### Crystals of space group R3m that contain selenium: formation energies

The values below are calculated, not measured. They give the formation energies of 11 crystals of space group R3m that contain selenium, from rev-vdW-DF2 runs in VASP 6.6.1. The mean atomic mass needs no calculation. The formula fixes it.

| crystal | mean atomic mass (u) | formation energy (eV/atom) |
|---|---|---|
| NiSe | 68.8 | -0.3103 |
| Sc2Ge3Te4Se2 | 88.7 | -0.6239 |
| GeSnSb2Se5 | 92.2 | -0.2852 |
| SiPbSe3 | 94.4 | -0.2533 |
| BiSbSeS2 | 94.8 | -0.3954 |
| GePbSe3 | 103.3 | -0.2155 |
| SnPbSe3 | 112.6 | -0.3673 |
| Cd4SnTe4Se | 115.8 | -0.3272 |
| HgSnSe2 | 119.3 | -0.1588 |
| CdPbSe2 | 119.4 | -0.4692 |
| SnPbTeSe2 | 122.3 | -0.2846 |

Of all crystals here, HgSnSe2 has the highest formation energy. Its value is -0.1588 eV/atom. The lowest formation energy belongs to Sc2Ge3Te4Se2, with -0.6239 eV/atom. No clear pattern connects the mean atomic mass with the formation energy in this table. Going down a group changes one element in SiPbSe3 -0.2533 eV/atom, GePbSe3 -0.2155 eV/atom, SnPbSe3 -0.3673 eV/atom. The formation energy does not simply rise or fall. A calculated result does not mean the crystal can be made. Some of the crystals here are known only on paper.